# Band gap, mean nearest-neighbour distance and density of crystals that contain carbon

The table contains 15 crystals that contain carbon. For each crystal it shows the band gap, mean nearest-neighbour distance and density, calculated with HSE06+D3 in VASP 6.6.1.

| crystal | structure | band gap (eV) | mean nearest-neighbour distance (Å) | density (g/cm³) |
|---|---|---|---|---|
| H3C5 | P2_1/c | 3.292 | 1.160 | 1.396 |
| PH2C8SF3 | P-1 | 2.258 | 1.337 | 1.887 |
| H12C11S | P-1 | 3.544 | 1.166 | 1.302 |
| CuAgC4N6 | Amm2 | 4.019 | 1.309 | 2.793 |
| FeC5O5 | C2/c | 4.897 | 1.202 | 1.861 |
| CuAgC4N6 | C2/m | 4.057 | 1.309 | 2.805 |
| C5Cl4 | P2_1/c | 3.080 | 1.529 | 1.926 |
| H4CSN2 | Pmc2_1 | 4.593 | 1.139 | 1.450 |
| TeH4CN2 | Pnma | 3.680 | 1.188 | 2.526 |
| CuCN | R3m | 4.175 | 1.384 | 2.688 |
| H7C11N | P2_1/c | 2.910 | 1.156 | 1.441 |
| CO2 | P4_2/mnm | 8.323 | 1.162 | 1.613 |
| CO2 | Pa-3 | 8.572 | 1.162 | 1.609 |
| H5SeC9ClO | P-1 | 1.913 | 1.272 | 2.014 |
| H4CN2O | P-42_1m | 6.692 | 1.074 | 1.405 |

The density is highest for CuAgC4N6 (C2/m), at 2.805 g/cm³, and lowest for H12C11S, at 1.302 g/cm³. In general, the density is higher where the mean nearest-neighbour distance is larger, although there are exceptions. Compare H12C11S and H4CSN2. H12C11S has the larger mean nearest-neighbour distance, 1.166 Å against 1.139 Å. Its density, however, is lower: 1.302 g/cm³ against 1.450 g/cm³. The tendency also fails for C5Cl4 and CuAgC4N6 (Amm2). C5Cl4 has the larger mean nearest-neighbour distance of the two (1.529 Å and 1.309 Å), yet the density of C5Cl4, 1.926 g/cm³, is lower than the 2.793 g/cm³ of CuAgC4N6 (Amm2). The mean nearest-neighbour distance of FeC5O5 is 1.202 Å and that of TeH4CN2 is 1.188 Å, almost the same. Their densities, 1.861 g/cm³ and 2.526 g/cm³, differ clearly.

This type of calculation does not establish that all of these crystals can be made, and some of them have never existed outside calculations.